Values of surface energy and band gap for films with (110) faces

Here 8 films with (110) faces are listed with surface energy and band gap. These values were calculated in GPAW 26.7.0 with PBE.

| crystal | crystal structure | film | surface energy (J/m²) | band gap (eV) |
|---|---|---|---|---|
| NiIr(110) | P4/mmm | 3.8 Å | 2.56 | 0.00 |
| HfPd2(110) | I4/mmm | 4.8 Å | 1.45 | 0.00 |
| IrMo(110) | Pmma | 4.7 Å | 3.01 | 0.00 |
| Mo(110) | bcc | 13.4 Å | 2.87 | 0.00 |
| CuInS2(110) | I-42d | 7.9 Å | 0.40 | 0.68 |
| SiGeO4(110) | I4_1md | 6.5 Å | 0.83 | 2.83 |
| Cs2KScCl6(110) | Fm-3m | 15.7 Å | 0.16 | 3.80 |
| KCl(110) | rock salt | 13.5 Å | 0.25 | 4.34 |

The surface energy and the band gap tend to move in opposite directions in this table. The tendency fails for SiGeO4(110) and CuInS2(110). The surface energy is 0.83 J/m² for SiGeO4(110) and 0.40 J/m² for CuInS2(110). The band gap is 2.83 eV for SiGeO4(110) and 0.68 eV for CuInS2(110), so that of SiGeO4(110) is larger.